The maximum shift of a host atom, defect formation energy and outward shift of the neighbours given here for 9 point defects in crystals that contain cobalt are results of MACE-MPA-0 calculations carried out with MACE 0.3.16.

```
crystal      crystal structure                                                                        defect  max. shift of a host atom (Å)  defect formation energy (eV)  mean outward shift of neighbours (Å)
Al4Co2PtRu                Cmmm  Co-on-Pt antisite, −1.5% biaxial strain in the (001) plane, cell of 32 atoms                            0.1                          0.96                                 -0.04
TaNbCo4                  F-43m                                           Co-on-Ta antisite, cell of 24 atoms                            0.2                          0.63                                 -0.04
FeCo4                   I4/mmm                          Co vacancy (next to 8 Co and 4 Fe), cell of 24 atoms                            0.1                          1.72                                 -0.03
AlCo                      C2/m                                           Co-on-Al antisite, cell of 36 atoms                            0.0                          2.16                                 -0.02
Al4CoRu                   R-3m                            Co-on-Al antisite (10-fold site), cell of 24 atoms                            0.2                          0.92                                 -0.02
Al3CoCu2                P4/mmm                   Co-on-Al antisite (next to 6 Al and 8 Cu), cell of 24 atoms                            0.1                          0.14                                  0.00
FeCo                    P2_1/m                                           Fe-on-Co antisite, cell of 32 atoms                            0.0                         -0.06                                  0.00
MnCoNi6                 P4/mmm                   Mn-on-Ni antisite (next to 4 Mn and 8 Ni), cell of 32 atoms                            0.1                          0.49                                  0.02
Al10Co3PtRh                 Pm             Pt-on-Co antisite (next to 8 Al, 1 Co and 1 Rh), cell of 30 atoms                            0.1                         -0.65                                  0.07
```

A tendency is seen for the defect formation energy to be lower in crystals whose outward shift of the neighbours is larger. This does not hold for the Co-on-Al antisite in AlCo and the Co-on-Ta antisite in TaNbCo4. The outward shift of the neighbours of the Co-on-Al antisite in AlCo is larger, -0.02 Å against -0.04 Å, while its defect formation energy is higher, 2.16 eV against 0.63 eV. Only neutral defects are considered, and the pure elements serve as the source and sink of the exchanged atoms.